This table contains calculated values of gap between filled and empty levels and maximum atomic spin moment for 16 point defects in crystals that contain oxygen. The calculations used r2SCAN and were carried out in VASP 6.6.1.

```
crystal     crystal structure                               defect  gap between filled and empty levels (eV)  max. spin moment of an atom (μB)
Ag3SeNO3                  R3c           Br-doped, cell of 32 atoms                                     0.000                              0.19
BiFeO3                    R3c           Cr-doped, cell of 30 atoms                                     1.291                              4.00
VCrO4                    Cmcm                               25% Mo                                     0.000                              2.97
SiO2                   P3_221           Ga-doped, cell of 27 atoms                                     0.015                              0.21
KTaO3        cubic perovskite         Ta vacancy, cell of 34 atoms                                     0.000                              0.57
CrClO                       –                         25% N, sheet                                     0.000                              2.79
V2O5                     Pmmn           Ru-doped, cell of 28 atoms                                     0.640                              0.54
Cu2O                    Pn-3m           Ru-doped, cell of 24 atoms                                     0.060                              1.90
LaAlO3                   Cmcm           Ge-doped, cell of 30 atoms                                     1.120                              0.28
Mg2ZnO3                 P-3m1                              4.17% N                                     0.537                              0.46
Mg2SiO4                 P-3m1           Ga-doped, cell of 42 atoms                                     0.064                              0.19
LiCrSi2O6                C2/c  Si-on-Cr antisite, cell of 40 atoms                                     0.057                              3.61
SrNi4O8                  R-3m           Pt-doped, cell of 26 atoms                                     0.000                              1.64
SrTiO3       cubic perovskite     O interstitial, cell of 41 atoms                                     1.798                              1.08
K2Al2Sb2O7              P-3m1           Sn-doped, cell of 26 atoms                                     1.047                              0.29
YAlO3                     R32                             12.5% Ti                                     1.250                              0.78
```

The 3 crystals that contain chromium have a mean maximum atomic spin moment of 3.12 μB. The others have a mean of 0.93 μB. The values of maximum atomic spin moment and gap between filled and empty levels in the table are not related in a clear way.